**Mean nearest-neighbour distance and surface energy of films that contain titanium**

The table below lists the mean nearest-neighbour distance and surface energy of 7 films that contain titanium, all calculated with EAM in LAMMPS 22 Jul 2025.

| crystal | crystal structure | film | mean nearest-neighbour distance (Å) | surface energy (J/m²) |
|---|---|---|---|---|
| TiCu2Mo(100) | Pmn2_1 | 8.8 Å | 2.61 | 1.35 |
| TiAu4(001) | I4/m | 7.9 Å | 2.82 | 1.06 |
| Ti2TaW3(11-20) | P3m1 | 9.0 Å | 2.75 | 1.97 |
| TiTaW2(010) | Cmm2 | 9.0 Å | 2.76 | 2.08 |
| Ti2AlCu(110) | Pmmm | 7.0 Å | 2.76 | 1.27 |
| TiAg3(111) | Cu3Au type | 4.7 Å | 2.79 | 1.02 |
| TiW3(100) | C2/m | 13.4 Å | 2.71 | 2.19 |

A larger mean nearest-neighbour distance mostly comes with a lower surface energy in this table, though not in every case. Counterexample: TiTaW2(010), mean nearest-neighbour distance 2.76 Å, surface energy 2.08 J/m², against TiCu2Mo(100), mean nearest-neighbour distance 2.61 Å, surface energy 1.35 J/m². The mean nearest-neighbour distance is larger for TiTaW2(010), the surface energy higher. Of the crystals listed, 3 contain tungsten. Their mean surface energy is 2.08 J/m², while the others have a mean of 1.18 J/m². For surface energy, the extremes are TiW3(100) (2.19 J/m²), with the highest value, and TiAg3(111) (1.02 J/m²), with the lowest value.